**Mean nearest-neighbour distance, ionisation energy and band gap of films that contain magnesium**

The table below gives the mean nearest-neighbour distance, ionisation energy and band gap of 6 films that contain magnesium. I calculated all values with AM05 in SIESTA.

```
crystal,crystal structure,film,mean nearest-neighbour distance (Å),ionisation energy (eV),band gap (eV)
MgTe(10-10),NiAs type,11.0 Å,2.9404,5.584,1.42
SrMgTeSe(11-20),R3m,6.5 Å,2.7582,4.046,2.04
MgCd2HgSe4(010),Cm,6.4 Å,2.6057,5.670,1.70
MgS(001),rock salt,10.4 Å,2.5570,5.405,2.81
MgZnSe2(11-20),P3m1,4.1 Å,2.4499,6.275,3.17
MgF2(110),rutile,16.4 Å,1.9910,8.479,5.74
```

At 8.479 eV, the ionisation energy of MgF2(110) is the highest in the set. The lowest ionisation energy belongs to SrMgTeSe(11-20), with 4.046 eV. Where one crystal has a larger mean nearest-neighbour distance than another, its ionisation energy is in most cases lower. MgTe(10-10) does not fit this tendency: its mean nearest-neighbour distance is larger than that of SrMgTeSe(11-20) (2.9404 Å against 2.7582 Å), yet its ionisation energy is higher (5.584 eV against 4.046 eV).